r2SCAN calculations in VASP give the estimated Vickers hardness, bulk modulus and formation energy of the 15 crystals of space group R3m listed here.

| crystal | estimated Vickers hardness (GPa) | bulk modulus (GPa) | formation energy (eV/atom) |
|---|---|---|---|
| AlN | 20 | 212.49 | −1.6774 |
| InBP2 | 8 | 89.21 | 0.0695 |
| InBSbP | 7 | 76.73 | 0.0290 |
| Al2AsP | 7 | 83.41 | −0.6822 |
| Al3GaAs3P | 7 | 78.94 | −0.6093 |
| GaInP2 | 6 | 75.57 | −0.4047 |
| AlGa3SbAs3 | 6 | 67.45 | −0.4017 |
| Al3GaSbAs3 | 6 | 68.91 | −0.4696 |
| Al3GaSb3As | 5 | 59.40 | −0.3050 |
| AlInSbP | 5 | 60.77 | −0.3454 |
| In2AsP | 5 | 63.12 | −0.3755 |
| Ga2In5As7 | 5 | 59.94 | −0.3841 |
| InAlSb2 | 4 | 48.75 | −0.2347 |
| In2SbAs | 4 | 48.87 | −0.2907 |
| Ga2In5Sb7 | 4 | 45.30 | −0.2177 |

In most cases, the crystals with the higher estimated Vickers hardness also have the higher bulk modulus. The bulk modulus ranges from 45.30 GPa for Ga2In5Sb7 to 212.49 GPa for AlN. For the 8 crystals that contain antimony, the mean bulk modulus is 59.52 GPa. For the rest it is 94.67 GPa.